For a first look at crystals of space group R3, the table shows the longitudinal speed of sound and mean nearest-neighbour distance of 10 of them, as calculated with MACE-MPA-0 in MACE.

| crystal | longitudinal speed of sound (km/s) | mean nearest-neighbour distance (Å) |
|---|---|---|
| Si5SnC6 | 9.59 | 1.9212 |
| BaSrLaRuO6 | 5.31 | 2.1614 |
| ScGaBi2O6 | 4.34 | 2.0714 |
| Sc2TiBiO6 | 5.92 | 2.0530 |
| LuY3O6 | 6.07 | 2.2262 |
| Nb2GeO6 | 4.58 | 1.9244 |
| YScGa2O6 | 6.90 | 2.0333 |
| NaRu2BiO6 | 4.95 | 2.0764 |
| Hf2AlCuO6 | 5.68 | 1.9947 |
| LiCuIr2O6 | 5.27 | 1.9188 |

Of all the crystals in the table, LuY3O6 has the largest mean nearest-neighbour distance, 2.2262 Å, and LiCuIr2O6 has the smallest, 1.9188 Å. For this set of crystals, there is no clear link between the longitudinal speed of sound and the mean nearest-neighbour distance.